Results for crystals that contain sulfur: minimum direct gap and effective hole mass

For 14 crystals that contain sulfur, the minimum direct gap and effective hole mass were calculated with LDA using PySCF, and the results are given below. Structural relaxation had been done earlier with rev-vdW-DF2, and those structures were used as input. Unlike the other columns, the mean atomic mass was obtained from the formula alone.

```
crystal	structure	minimum direct gap (eV)	mean atomic mass (u)	hole mass (mₑ)
Ge2SbAsS5	P3m1	0.5	55.80	1.09
GeSnS2	Pmn2_1	1.1	63.86	0.30
Ge2TeS	R3m	0.6	76.23	0.22
W3MoS8	Pmm2	1.4	75.33	0.63
Ge2SeS	P2_1/m	1.0	64.07	0.44
Ge4TeSeS2	Pm	0.6	70.15	0.48
Ge8Se7S	Cm	0.8	72.87	0.35
Mo2SeS3	Cm	1.5	61.18	0.79
W4Te7S	Pm	0.7	138.38	1.31
WS2	R3m	1.9	82.65	0.63
WMoS4	P-6m2	1.5	68.01	0.71
WMo3S8	Pmm2	1.5	60.68	0.73
Ge2SeS	Pmn2_1	1.0	64.07	0.29
Mo4Te7S	Cm	0.8	109.09	1.99
```

The mean atomic mass showed no clear dependence on minimum direct gap across the table. The calculated minimum direct gap was largest for WS2 (1.9 eV) and smallest for Ge2SbAsS5 (0.5 eV).